## Worked example on films that contain vanadium: net spin moment per atom and density of states near the Fermi level

The values in the table were not taken from experiment but calculated with r2SCAN in VASP: they gave the net spin moment per atom and density of states near the Fermi level of 8 films that contain vanadium. Before these calculations, the crystal structures had been relaxed with PBEsol.

| crystal | crystal structure | film | net moment per atom (μB) | DOS within 0.2 eV of the Fermi level (states/eV per atom) |
|---|---|---|---|---|
| VRh2Sn(100) | I4/mmm | 4.0 Å | 0.109 | 0.80 |
| VC(11-20) | WC type | 5.6 Å | 0.129 | 0.54 |
| VMo2Si5Ge(010) | Cm | 6.8 Å | 0.207 | 0.47 |
| VAl3(100) | I4/mmm | 7.5 Å | 0.208 | 0.46 |
| VSi2(0001) | – | 10 Å, V at the surface | 0.258 | 0.40 |
| V4GaS8(001) | F-43m | 9.6 Å | 0.385 | 0.14 |
| VPd3(100) | I4/mmm | 7.6 Å | 0.464 | 0.73 |
| V3CoRu2(110) | – | 13 Å, Co at the surface | 0.478 | 1.00 |

Comparing the columns for net spin moment per atom and density of states near the Fermi level revealed no clear tendency in either direction. The net spin moment per atom was largest for V3CoRu2(110) and smallest for VRh2Sn(100), with values of 0.478 μB and 0.109 μB.